This table covers 13 crystals of three elements. For each crystal it gives elastic constant C12, elastic constant C44, density and mean nearest-neighbour distance. The values come from SevenNet-0 calculations run in SevenNet 0.13.0.

```
crystal    structure  C12 (GPa)  C44 (GPa)  density (g/cm³)  mean nearest-neighbour distance (Å)
KIF2            R-3m         22       2.27             3.48                                 2.23
Mg2SeS         P-4m2         25      26.14             2.65                                 2.51
Mn3Fe2Co3       R-3m         26      30.30             8.50                                 2.39
Ca4OF6      P4_2/nmc         53      34.61             2.93                                 2.31
Mn2FePt       P4/mmm         77     107.60            11.48                                 2.54
V6SnPb          Pm-3        110      35.17             8.44                                 2.55
Be4CdCu        F-43m        110      35.83             5.60                                 2.35
CuPtO2          R-3m        113      44.75            10.94                                 1.95
TiNbC           P3m1        115      41.76             6.17                                 2.14
AlCoNi          P3m1        137      75.84             6.79                                 2.45
Zr6C5N         P-3m1        137     155.57             6.60                                 2.34
Sc2Zn2O5    P6_3/mmc        143      41.06             4.38                                 2.02
FePd2Pt        F-43m        189      62.71            13.06                                 2.68
```

As a rule, the elastic constant C12 is higher in crystals whose elastic constant C44 is higher. The tendency does not hold for every pair. For Mn2FePt, the elastic constant C44 is higher than for Sc2Zn2O5 (107.60 GPa and 41.06 GPa), but the elastic constant C12 is lower (77 GPa and 143 GPa). For Zr6C5N, the elastic constant C44 is 155.57 GPa. No other crystal in the table reaches this value. At the other end, KIF2 has the lowest elastic constant C44, 2.27 GPa.